**Computed density of states near the Fermi level and mean nearest-neighbour distance of selected crystals that contain niobium**

Listed below are 8 crystals that contain niobium together with their density of states near the Fermi level and mean nearest-neighbour distance. All values were obtained from PBE calculations performed in SIESTA.

| crystal | DOS within 0.2 eV of the Fermi level (states/eV per atom) | mean nearest-neighbour distance (Å) |
|---|---|---|
| SrNbO3 (P4/mbm) | 0.26 | 2.177 |
| Ta3Nb2C5 (R-3m) | 0.34 | 2.235 |
| HfNbGe2O6 (P4/mmm) | 0.36 | 2.173 |
| TiNbMoN3 (Imm2) | 0.51 | 2.124 |
| TaNbSe5 (Pm) | 0.63 | 2.515 |
| Nb2SeS (P-6m2) | 0.77 | 2.558 |
| Hf3TaNbMn (R3m) | 0.85 | 2.601 |
| NbRh (P4/mmm) | 0.85 | 2.803 |

The mean nearest-neighbour distance ranges from 2.124 Å for TiNbMoN3 to 2.803 Å for NbRh. As a tendency, the density of states near the Fermi level is higher for crystals whose mean nearest-neighbour distance is larger. One case that departs from this is SrNbO3, whose mean nearest-neighbour distance of 2.177 Å exceeds the 2.124 Å of TiNbMoN3, while its density of states near the Fermi level of 0.26 states/eV per atom is lower than the 0.51 states/eV per atom of TiNbMoN3.